**Molybdenum-doped crystals: density of states near the Fermi level and maximum atomic spin moment**

The table below lists the density of states near the Fermi level and maximum atomic spin moment of 10 molybdenum-doped crystals, calculated with PBE in the unnamed code.

| crystal | crystal structure | defect | DOS within 0.4 eV of the Fermi level (states/eV per atom) | max. spin moment of an atom (μB) |
|---|---|---|---|---|
| Al3FeCo4 | Im-3m | Mo-doped, cell of 32 atoms | 0.5 | 2.7 |
| ScFeGe | P-62m | Mo-doped, cell of 27 atoms | 0.9 | 2.1 |
| ZrHfCrN3 | P3m1 | Mo-doped, cell of 36 atoms | 0.3 | 2.0 |
| V2AlO4 | I4_1/amd | Mo-doped, cell of 28 atoms | 0.3 | 1.7 |
| TiAu4 | I4/m | Mo-doped, cell of 30 atoms | 0.6 | 1.7 |
| Fe2CoNiB4 | Pm | Mo-doped, cell of 32 atoms | 0.6 | 1.1 |
| Zr2VCoH6 | Amm2 | Mo-doped, cell of 30 atoms | 0.4 | 0.7 |
| Mn2AlB2 | Cmmm | Mo-doped, cell of 25 atoms | 0.6 | 0.5 |
| TaAlRu2 | P4/mmm | Mo-doped, cell of 32 atoms | 0.3 | 0.4 |
| V5Si3 | P6_3/mcm | Mo-doped, cell of 32 atoms | 1.0 | 0.1 |

No clear trend linked the density of states near the Fermi level to the maximum atomic spin moment in this set of crystals. Of the crystals in the table, Mo-doped Al3FeCo4 had the largest maximum atomic spin moment (2.7 μB) and Mo-doped V5Si3 the smallest maximum atomic spin moment (0.1 μB).